With PBE+D3(BJ) in VASP 6.6.1, the maximum shift of a host atom, gap between filled and empty levels and defect formation energy were calculated for 8 sulfur interstitials. The table collects the results.

| crystal | crystal structure | defect | max. shift of a host atom (Å) | gap between filled and empty levels (eV) | defect formation energy (eV) |
|---|---|---|---|---|---|
| SbSI | Pnma | S interstitial, cell of 25 atoms | 1.33 | 1.074 | 1.2 |
| W2Se3S | Pmn2_1 | S interstitial, cell of 25 atoms | 1.61 | 0.701 | 2.3 |
| HfSeS | P3m1 | S interstitial, cell of 28 atoms | 1.05 | 0.628 | 1.5 |
| SnS2 | CdI2 type | S interstitial, cell of 28 atoms | 0.64 | 0.532 | 2.3 |
| ZrHfSe2S2 | P3m1 | S interstitial, cell of 25 atoms | 1.03 | 0.530 | 1.1 |
| WMo3S8 | Imm2 | S interstitial, cell of 25 atoms | 0.98 | 0.484 | 2.8 |
| ZrHfS4 | P-3m1 | S interstitial, cell of 37 atoms | 1.04 | 0.347 | 1.2 |
| SnSeS | P6_3mc | S interstitial, +1.6% biaxial strain in the (0001) plane, cell of 25 atoms | 0.53 | 0.000 | 0.9 |

As a tendency, gap between filled and empty levels and maximum shift of a host atom rise together. Entries with a larger gap between filled and empty levels generally show a larger maximum shift of a host atom. Not every pair follows this. The S interstitial in SnS2 has a larger gap between filled and empty levels than the S interstitial in ZrHfS4, 0.532 eV against 0.347 eV, yet its maximum shift of a host atom is smaller: 0.64 Å against 1.04 Å. Of all entries, the S interstitial in SbSI has the largest gap between filled and empty levels (1.074 eV) and the S interstitial in SnSeS the smallest (0.000 eV). Defect energies refer to atoms exchanged with the pure elements, and every defect is neutral.